For 11 crystals of space group P4/mmm, the density, Fermi velocity and mean nearest-neighbour distance were calculated with r2SCAN-L using VASP 6.6.1, and the results are collected in the table below.

| crystal | density (g/cm³) | mean Fermi velocity (×10⁵ m/s) | mean nearest-neighbour distance (Å) |
|---|---|---|---|
| CaCrO2 | 4.29 | 2.513 | 2.0896 |
| CaMnO2 | 4.40 | 3.352 | 2.0715 |
| FeNiPt2 | 15.26 | 3.483 | 2.6636 |
| NiPt | 15.77 | 3.645 | 2.6371 |
| VGa | 7.26 | 3.914 | 2.6368 |
| FeCu | 8.36 | 3.973 | 2.5236 |
| PtRu | 16.75 | 4.467 | 2.7343 |
| FePt | 14.85 | 5.129 | 2.6964 |
| CaCuO2 | 4.80 | 6.514 | 2.0675 |
| In2Ir | 11.22 | 7.988 | 2.8145 |
| In2Pd | 8.54 | 9.823 | 2.8422 |

The mean nearest-neighbour distance and the density broadly move together. A crystal with a larger mean nearest-neighbour distance will usually have a higher density, though not always. The trend does not hold everywhere. Compare In2Pd and NiPt, with a mean nearest-neighbour distance of 2.8422 Å and 2.6371 Å respectively. Although In2Pd has the larger mean nearest-neighbour distance, its density of 8.54 g/cm³ is lower than the 15.77 g/cm³ found for NiPt.